## Work function and mean nearest-neighbour distance for a set of films with (0001) faces

This table summarizes calculated values of work function and mean nearest-neighbour distance for 11 films with (0001) faces. Each value comes from PBE, as implemented in CP2K.

\begin{tabular}{lrrrr}
\hline
crystal & crystal structure & film & work function (eV) & mean nearest-neighbour distance (Å) \\
\hline
Ca2La(0001) & – & 9 Å, Ca at the surface & 2.7 & 3.787 \\
InGe2(0001) & – & 8 Å, Ge at the surface & 4.6 & 3.076 \\
InAg2(0001) & – & 8 Å, Ag at the surface & 4.2 & 2.935 \\
Ti3In(0001) & P6\_3/mmc & 9.5 Å & 4.3 & 2.812 \\
TaAlSi(0001) & – & 9 Å, Al at the surface & 4.3 & 2.610 \\
TaSiAs(0001) & – & 9 Å, As at the surface & 4.4 & 2.602 \\
NbSi2(0001) & P6\_422 & 8.8 Å & 4.2 & 2.583 \\
NbCo3(0001) & P6\_3/mmc & 8.3 Å & 4.9 & 2.485 \\
Ge3Br(0001) & – & 10 Å, H-capped, Br at the surface & 5.4 & 2.412 \\
Ge3Cl(0001) & – & 10 Å, H-capped, Cl at the surface & 5.9 & 2.333 \\
Ge3F(0001) & – & 10 Å, H-capped, F at the surface & 7.1 & 2.122 \\
\hline
\end{tabular}

The mean nearest-neighbour distance ranges from 2.122 Å for Ge3F(0001) to 3.787 Å for Ca2La(0001). In most cases, a crystal with a larger work function than another has a smaller mean nearest-neighbour distance. An example of an exception is provided by InGe2(0001) and NbSi2(0001). The work function is larger for InGe2(0001) (4.6 eV) than for NbSi2(0001) (4.2 eV), but the mean nearest-neighbour distance is larger for InGe2(0001), at 3.076 Å against 2.583 Å.